Here you find calculated elastic constant C13, elastic constant C33 and mean nearest-neighbour distance for 8 crystals of space group R-3 that contain sulfur. The method is PBEsol, and the program is VASP.

```json
[
  {"crystal": "TeSO6", "C13 (GPa)": 97.2, "C33 (GPa)": 356.20, "mean nearest-neighbour distance (Å)": 1.703},
  {"crystal": "Mg6WSO12", "C13 (GPa)": 104.1, "C33 (GPa)": 248.95, "mean nearest-neighbour distance (Å)": 1.861},
  {"crystal": "Mg6TeSO12", "C13 (GPa)": 81.2, "C33 (GPa)": 223.79, "mean nearest-neighbour distance (Å)": 1.863},
  {"crystal": "AlGaS3", "C13 (GPa)": 55.8, "C33 (GPa)": 169.49, "mean nearest-neighbour distance (Å)": 2.372},
  {"crystal": "AlInS3", "C13 (GPa)": 54.1, "C33 (GPa)": 144.02, "mean nearest-neighbour distance (Å)": 2.423},
  {"crystal": "MgSiS3", "C13 (GPa)": 44.2, "C33 (GPa)": 139.66, "mean nearest-neighbour distance (Å)": 2.338},
  {"crystal": "MgTiS3", "C13 (GPa)": 53.9, "C33 (GPa)": 122.05, "mean nearest-neighbour distance (Å)": 2.403},
  {"crystal": "MgGeS3", "C13 (GPa)": 45.0, "C33 (GPa)": 119.80, "mean nearest-neighbour distance (Å)": 2.410}
]
```

Crystals with a higher elastic constant C33 tend to have a smaller mean nearest-neighbour distance. Take AlInS3 and MgTiS3. The elastic constant C33 of AlInS3 is higher (144.02 GPa vs. 122.05 GPa), but its mean nearest-neighbour distance is larger (2.423 Å vs. 2.403 Å). This goes against the trend. Of all crystals in the table, AlInS3 has the largest mean nearest-neighbour distance (2.423 Å). TeSO6 has the smallest mean nearest-neighbour distance (1.703 Å).